### Table of elastic constant C11 and shear modulus for crystals that contain carbon

Calculations with r2SCAN in VASP gave the elastic constant C11 and shear modulus of the 10 crystals that contain carbon listed here.

```
crystal           C11 (GPa)  shear modulus (GPa)
CaCN2 (R-3m)          105.7                   20
SnC (P6_3mc)          274.0                   94
Al4SeCN2 (I-42m)      244.3                   96
Zr2CO (P4/mmm)        398.0                  139
TaMo3C4 (Pm-3m)       684.6                  184
HfC (rock salt)       537.1                  199
ZrNbC2 (P-3m1)        525.8                  200
HfV3C4 (Pm-3m)        593.9                  204
SiC (P6_3mc)          523.8                  204
Ti3TaC4 (Pm-3m)       571.5                  206
```

The highest elastic constant C11 was calculated for TaMo3C4, at 684.6 GPa, and the lowest elastic constant C11 for CaCN2, at 105.7 GPa. The crystals with the higher elastic constant C11 generally also had the higher shear modulus. An exception was TaMo3C4: its elastic constant C11 of 684.6 GPa was higher than the 523.8 GPa of SiC, yet its shear modulus, 184 GPa, was lower than that of SiC, 204 GPa.